Calculated formation energy and elastic constant C11 of crystals of space group I-4m2

The following table holds calculated values. It gives the formation energy and elastic constant C11 for 10 crystals of space group I-4m2. The calculations used SevenNet-0 in SevenNet 0.13.0.

| crystal | formation energy (eV/atom) | C11 (GPa) |
|---|---|---|
| HfSi2SnO8 | -2.665 | 359 |
| LaTaSiGeO8 | -2.572 | 263 |
| ZrTiSiSnO8 | -2.485 | 261 |
| Zn4CuO5 | -1.247 | 189 |
| ErMnCoSi2 | -0.741 | 187 |
| HfVCoSi2 | -0.664 | 180 |
| TiNbAl2 | -0.346 | 152 |
| Be4CdS5 | -0.930 | 139 |
| InNiAu2 | -0.075 | 116 |
| SrMnNiAs2 | -0.633 | 97 |

- In most cases, the crystal with the higher elastic constant C11 has the lower formation energy.
- Compare HfVCoSi2 with Be4CdS5. The elastic constant C11 is higher for HfVCoSi2 (180 GPa against 139 GPa). The formation energy is higher for HfVCoSi2 (-0.664 eV/atom against -0.930 eV/atom). This runs against the tendency.
- InNiAu2 has the highest formation energy in the table, at -0.075 eV/atom. HfSi2SnO8 has the lowest, at -2.665 eV/atom.
- The 4 crystals that contain oxygen have a mean formation energy of -2.242 eV/atom. The remaining crystals have a mean of -0.565 eV/atom.